In the table below, 11 crystals of space group I4/m are listed together with their density and volume per atom, which were calculated with PET-OMat-S using UPET. The mean atomic mass in the table is not a result of the calculations but follows from the formula.

```
crystal    density (g/cm³)  mean atomic mass (u)  volume per atom (Å³)
Sc4AlN5                4.2                 27.68                11.001
ZrO2                   4.6                 41.07                14.873
MgCd2MoO6              6.1                 44.11                11.929
Sr2FeTeO6              5.7                 45.47                13.141
WTeO6                  6.2                 50.93                13.567
La2AlBiO6              7.3                 60.98                13.942
Ti5Te4                 6.3                 83.30                21.813
NbAg4                  9.8                104.88                17.798
CrAu4                 16.2                167.98                17.261
MnAu4                 16.2                168.56                17.288
Ta4W                  16.9                181.53                17.824
```

The volume per atom ranges from 11.001 Å³ for Sc4AlN5 to 21.813 Å³ for Ti5Te4. As a rule, the crystals with the higher mean atomic mass are also those with the larger volume per atom. This does not hold for MnAu4 and Ti5Te4. The mean atomic mass of MnAu4 is higher (168.56 u against 83.30 u), but its volume per atom is smaller (17.288 Å³ against 21.813 Å³). For the 5 crystals that contain oxygen, the mean volume per atom is 13.490 Å³. For the remaining crystals it is 17.164 Å³.